Calculated maximum atomic spin moment and maximum gap near the Fermi level in point defects in crystals that contain oxygen

Here 17 point defects in crystals that contain oxygen are listed with maximum atomic spin moment and maximum gap near the Fermi level. These values were calculated in Quantum ESPRESSO with PBEsol.

| crystal | crystal structure | defect | max. spin moment of an atom (μB) | max. gap near the Fermi level (eV) |
|---|---|---|---|---|
| MnCO3 | R-3c | Mn vacancy, cell of 39 atoms | 4.11 | 1.0 |
| Ca3MnO4 | C2/m | 8.33% Sc, +0.5% biaxial strain in the (010) plane | 4.06 | 0.8 |
| Ni2SiO4 | spinel | Ge-doped, cell of 28 atoms | 1.55 | 0.5 |
| Cs2NaAsO4 | P2_1/m | As vacancy, cell of 31 atoms | 1.32 | 1.0 |
| NaLiGeTeO6 | R3 | V-doped, cell of 40 atoms | 0.68 | 2.3 |
| ScGaO3 | C2/m | 16.7% N | 0.57 | 2.1 |
| ScGa2InO6 | R3 | 8.33% N | 0.57 | 1.6 |
| Y2O3 | C2/m | Ge-doped, cell of 45 atoms | 0.54 | 1.9 |
| Mg3Zn4O7 | R3m | Zn vacancy (site 1 of 4), cell of 41 atoms | 0.35 | 1.3 |
| SiCO4 | I4_1md | 25% Ga | 0.26 | 2.2 |
| Li3Al2GaO6 | C2/m | Hg-doped, cell of 36 atoms | 0.23 | 2.8 |
| NaLiCrO4 | Cmcm | Ta-doped, cell of 28 atoms | 0.20 | 2.5 |
| Li3PO4 | Pmn2_1 | F-doped, cell of 32 atoms | 0.12 | 2.4 |
| BaSnO3 | cubic perovskite | Ba vacancy, cell of 34 atoms | 0.10 | 0.8 |
| Rb2KTaO8 | I-42m | Rb vacancy, cell of 23 atoms | 0.08 | 3.3 |
| LiIO3 | P6_3 | W-doped, cell of 30 atoms | 0.08 | 3.0 |
| CaH2CClO3 | C2/m | Cl vacancy, cell of 31 atoms | 0.06 | 3.2 |

Crystals with a larger maximum gap near the Fermi level mostly have a smaller maximum atomic spin moment. The rule has exceptions. One exception is V-doped NaLiGeTeO6. Its maximum gap near the Fermi level of 2.3 eV exceeds the 0.8 eV of the Ba vacancy in BaSnO3. Its maximum atomic spin moment, 0.68 μB, is nevertheless larger than the 0.10 μB of the Ba vacancy in BaSnO3. The maximum atomic spin moment ranges from 0.06 μB for the Cl vacancy in CaH2CClO3 to 4.11 μB for the Mn vacancy in MnCO3.